### Computed defect formation energy and maximum shift of a host atom for a set of point defects in crystals that contain carbon

Listed below are defect formation energy and maximum shift of a host atom for 10 point defects in crystals that contain carbon. None of the values is measured, since all come from MACE-MPA-0+D3(BJ) calculations in MACE.

```
crystal   crystal structure                                                                    defect  defect formation energy (eV)  max. shift of a host atom (Å)
Si3CO8                   C2                                          H interstitial, cell of 25 atoms                           0.3                           0.62
SiC                     R3m  Li interstitial, +2% biaxial strain in the (111) plane, cell of 55 atoms                           0.9                           0.07
Si6GeC5                P31m                                Si vacancy (site 1 of 3), cell of 35 atoms                           1.3                           1.66
Al2TeC                  R3m                                         Te interstitial, cell of 29 atoms                           1.8                           1.77
Si5SnC6                P3m1                                              Sn vacancy, cell of 47 atoms                           2.6                           0.24
Si4SnC5                 R3m                                          C interstitial, cell of 31 atoms                           3.3                           0.75
K2CaC2O6               R-3m                                               K vacancy, cell of 32 atoms                           3.5                           0.34
ZnCO3                  R-3c                                              Zn vacancy, cell of 39 atoms                           4.8                           0.16
CdCO3                  R-3c                                               O vacancy, cell of 29 atoms                           4.9                           0.53
Na2CO3                 C2/m                                 O vacancy (site 1 of 2), cell of 35 atoms                           5.0                           0.48
```

The maximum shift of a host atom ranges from 0.07 Å for the Li interstitial in SiC to 1.77 Å for the Te interstitial in Al2TeC. The defect formation energy varies without a clear dependence on the maximum shift of a host atom.

The defect energies assume exchange of atoms with the pure elements. The defects themselves are neutral.